# Calculated elastic constant C12 and formation energy for a set of crystals that contain cobalt

We report the elastic constant C12 and formation energy of 17 crystals that contain cobalt. All values were obtained from MACE-MPA-0 calculations performed with MACE.

```
crystal      structure  C12 (GPa)  formation energy (eV/atom)
CoCu9Pt2        P4/mmm        130                     -0.0379
CoNi2IrSi8        R-3m        137                     -0.4274
FeCoIrSi         F-43m        230                     -0.3127
Nb3Co3Si2Ge        P-6        139                     -0.5701
Co2NiSi2          P3m1        176                     -0.3923
Co4Ni3          I4/mmm         92                     -0.0014
TiGaFeCo         F-43m        143                     -0.4472
ZnCrFeCo         F-43m        156                      0.2291
Sc2CoPb         P4/mmm         27                     -0.3392
MnCo3Ge3Pb          R3         73                      0.0517
CoCu           WC type        175                      0.1497
Fe6CoNi         P4/mmm         84                      0.0042
VCoGe         P6_3/mmc        211                     -0.2957
Co3Ni2Pd          P3m1        141                      0.0714
TiCdCo6C2       P4/mmm        126                     -0.0778
AlCoCu2            R3m         90                     -0.0215
GaFeCo2        Heusler        178                     -0.2343
```

Among the crystals considered, FeCoIrSi has the highest elastic constant C12 (230 GPa), while Sc2CoPb has the lowest (27 GPa). Within this table, no clear relation between the formation energy and the elastic constant C12 is apparent. Separating the 4 crystals that contain silicon from the rest gives mean elastic constant C12 values of 170 GPa and 125 GPa, respectively.